# Computed estimated Vickers hardness, Poisson's ratio and maximum zone-centre phonon frequency without LO shift for crystals of space group Imm2

For 10 crystals of space group Imm2, the table gives the estimated Vickers hardness, Poisson's ratio and maximum zone-centre phonon frequency without LO shift, all calculated in UPET at the PET-OMAD-S+D3(BJ) level.

| crystal | estimated Vickers hardness (GPa) | Poisson's ratio | max. phonon at Γ, no LO shift (cm⁻¹) |
|---|---|---|---|
| GaIn2Sb2As | 3.3 | 0.3146 | 230.86 |
| AlGaInP3 | 5.5 | 0.3031 | 434.72 |
| In5As2P3 | 4.3 | 0.3076 | 342.12 |
| Al5As2P3 | 6.0 | 0.2903 | 446.99 |
| Ga5As2P3 | 6.4 | 0.2692 | 383.38 |
| GaB2Sb2As | 8.7 | 0.2439 | 631.54 |
| Al6GaAs6P | 5.6 | 0.2858 | 440.59 |
| In3AsP2 | 4.4 | 0.3071 | 338.64 |
| Al3SbAsP | 5.0 | 0.2987 | 407.97 |
| Ga3SbAsP | 5.3 | 0.2784 | 337.84 |

Among these, GaB2Sb2As has the highest estimated Vickers hardness (8.7 GPa) and GaIn2Sb2As has the lowest estimated Vickers hardness (3.3 GPa). There is a general tendency here: the Poisson's ratio is mostly lower where the estimated Vickers hardness is higher. Al5As2P3 doesn't follow this tendency: its estimated Vickers hardness is higher than that of Ga3SbAsP (6.0 GPa against 5.3 GPa), yet its Poisson's ratio is higher (0.2903 against 0.2784). For the 4 crystals that contain indium, the mean estimated Vickers hardness comes to 4.4 GPa. The remaining crystals average 6.2 GPa. Here the estimated Vickers hardness doesn't follow a steady trend as one element moves down its group: Al5As2P3 6.0 GPa, Ga5As2P3 6.4 GPa, In5As2P3 4.3 GPa.